# Crystals that contain iron: elastic constant C11, Young's modulus and Poisson's ratio

We ran PET-OMat-S calculations in UPET for 13 crystals that contain iron. The table shows the resulting elastic constant C11, Young's modulus and Poisson's ratio.

\begin{tabular}{lrrr}
\hline
crystal & C11 (GPa) & Young's modulus (GPa) & Poisson's ratio \\
\hline
Fe3PdPt3 (R3) & 282.5 & 160.4 & 0.351 \\
HfFePdSi2 (I-4m2) & 238.1 & 201.1 & 0.310 \\
FeCuSbAs (P3m1) & 132.7 & 75.6 & 0.361 \\
MnFe3Pt4 (I4/mmm) & 282.1 & 191.2 & 0.317 \\
Fe2Co3Ag3 (P4mm) & 160.4 & 114.8 & 0.343 \\
ThFe2 (cubic Laves) & 82.0 & 36.9 & 0.411 \\
SrLaFe2O5 (P4/mmm) & 196.0 & 130.3 & 0.310 \\
La2AlFeO6 (R-3) & 186.1 & 188.2 & 0.029 \\
MnFe6NiPt2 (P4mm) & 305.0 & 166.9 & 0.330 \\
Fe4Ni (I4/m) & 242.8 & 166.6 & 0.325 \\
AlFe3O6 (R3) & 346.1 & 245.1 & 0.292 \\
GaFe2Co (P4/mmm) & 174.2 & 161.6 & 0.313 \\
FeCoP (P-62m) & 355.7 & 268.4 & 0.291 \\
\hline
\end{tabular}

ThFe2 has the lowest Young's modulus of all entries. FeCoP has the highest Young's modulus. As a rule, a higher Young's modulus comes with a higher elastic constant C11. There may be exceptions. The trend is not strict. For La2AlFeO6 the Young's modulus is 188.2 GPa, for Fe3PdPt3 it is 160.4 GPa. So La2AlFeO6 has the higher Young's modulus. But the elastic constant C11 of La2AlFeO6 (186.1 GPa) is lower than that of Fe3PdPt3 (282.5 GPa).